Using GPAW and the LDA method, we computed the surface energy, density of states near the Fermi level and work function for 12 films with (100) faces, and the table gathers them in one place.

| crystal | crystal structure | film | surface energy (J/m²) | DOS within 0.2 eV of the Fermi level (states/eV per atom) | work function (eV) |
|---|---|---|---|---|---|
| Co4Ru3(100) | C2/m | 8.2 Å | 3.3 | 1.7 | 5.17 |
| ZrHf3N4(100) | Imm2 | 6.2 Å | 3.0 | 0.6 | 4.09 |
| CoRh(100) | Pmmn | 9.1 Å | 3.0 | 1.7 | 4.96 |
| TaNbAsP(100) | Imm2 | 10.0 Å | 2.9 | 0.6 | 4.86 |
| Nb2AsP(100) | Imm2 | 6.7 Å | 2.8 | 0.7 | 4.82 |
| TiSi2(100) | Fddd | 5.9 Å | 2.5 | 0.7 | 3.99 |
| MoSiGe(100) | Pmn2_1 | 8.4 Å | 2.4 | 0.3 | 4.88 |
| LiZrSiP(100) | P4/nmm | 5.3 Å | 2.2 | 0.7 | 4.32 |
| WO2(100) | rutile | 7.4 Å | 2.2 | 0.4 | 6.33 |
| Al4CuRh(100) | I422 | 11.9 Å | 1.8 | 0.4 | 4.41 |
| CaZnBeGe2(100) | P4/nmm | 6.1 Å | 1.1 | 0.4 | 4.41 |
| InAu3(100) | Pmmn | 4.7 Å | 0.9 | 0.4 | 5.02 |

No crystal here exceeds WO2(100) in work function, which reaches 6.33 eV, and none falls below TiSi2(100), at 3.99 eV. There is no evident pattern connecting the density of states near the Fermi level with the work function among these crystals.